# Table of band gap, Young's modulus and mean nearest-neighbour distance for crystals that contain oxygen

Values of band gap, Young's modulus and mean nearest-neighbour distance for 9 crystals that contain oxygen are given below. They were computed with the unnamed plane-wave code using HISS. These calculations do not show whether all of these crystals can be made. Some exist only on paper.

```
crystal                    band gap (eV)  Young's modulus (GPa)  mean nearest-neighbour distance (Å)
Y3InO (Pm-3m)                       0.00                  127.8                               2.5798
Ca6SiGeO2 (P4/mmm)                  0.70                  134.3                               2.5442
Mg2Sc6O (Fm-3m)                     0.00                  112.5                               2.4446
Zn2SeO (P-4m2)                      2.05                  100.5                               2.1703
LaCuO2 (P6_3/mmc)                   4.38                   84.5                               1.9632
Ca2SiGeO6 (Fm-3m)                   5.46                  391.6                               1.9399
CaSiO3 (cubic perovskite)           7.32                  438.3                               1.9233
TiZn2GeO6 (R3)                      5.24                  295.9                               1.8849
SiGeSn2O8 (I-4m2)                   5.17                  247.0                               1.7356
```

The highest Young's modulus in the table is that of CaSiO3 (438.3 GPa), the lowest that of LaCuO2 (84.5 GPa). Crystals with a larger band gap tend to have a higher Young's modulus. One exception: band gap is 4.38 eV for LaCuO2 and 0.00 eV for Y3InO, while Young's modulus is 84.5 GPa for LaCuO2 and 127.8 GPa for Y3InO, so the Young's modulus of LaCuO2 is lower despite its larger band gap. For the 3 entries that contain calcium, the mean Young's modulus is 321.4 GPa. It is 161.4 GPa for all other entries.